Crystals of space group I-4 and their computed density, band gap and mean nearest-neighbour distance

For 19 crystals of space group I-4, we calculated density, band gap and mean nearest-neighbour distance with PBE as implemented in CP2K, and the results are collected below. The formula alone gives the mean atomic mass, so that column does not depend on the calculations.

```
crystal      density (g/cm³)  band gap (eV)  mean nearest-neighbour distance (Å)  mean atomic mass (u)
SiCO4                  2.711           7.82                                1.440                  17.3
ZrSi4C5                3.792           1.88                                1.925                  26.4
KLi2AgF4               3.431           2.64                                2.061                  29.6
LiCdAsO4               4.055           2.52                                1.843                  36.9
Al5As4P                3.348           1.66                                2.441                  46.6
ZrHfSn2O8              7.494           2.91                                2.033                  52.9
SrZrTiPbO6             6.537           2.44                                2.139                  53.0
AgMo2BiO8              6.250           2.01                                1.919                  53.1
BaSrRuSnO6             6.423           0.00                                2.169                  54.1
Cu2ZnSnS4              4.412           0.00                                2.352                  54.9
ZnAl2Se4               4.149           2.14                                2.440                  62.2
AlGaCu2Se4             4.949           0.26                                2.444                  67.5
InCuSn2P4              4.589           0.00                                2.416                  67.5
ZnCdGe2As4             5.146           0.00                                2.512                  77.8
HgAl2Se4               5.020           1.51                                2.472                  81.5
ZrHfSiGeSe8            5.984           0.00                                2.492                  83.5
GaAuGeSe4              5.983           0.50                                2.470                  93.6
AlGaAg2Te4             5.365           0.47                                2.705                 102.9
ZnHgSiTe4              5.648           1.23                                2.628                 114.9
```

Averaged over the 6 crystals that contain oxygen, the band gap is 2.95 eV, compared with 0.95 eV for the rest. The band gap and the mean atomic mass tend to move in opposite directions: where the band gap is larger, the mean atomic mass is mostly lower. The tendency does not hold for HgAl2Se4 and BaSrRuSnO6. The band gap is 1.51 eV for HgAl2Se4 and 0.00 eV for BaSrRuSnO6, while the mean atomic mass is 81.5 u and 54.1 u respectively, so the mean atomic mass of HgAl2Se4 is higher. A further counterexample: ZnHgSiTe4 has a larger band gap than Cu2ZnSnS4, 1.23 eV compared with 0.00 eV, and still its mean atomic mass (114.9 u) is higher than that of Cu2ZnSnS4 (54.9 u).

Whether all of these crystals can be made is not something these calculations show. A few of them exist only on paper.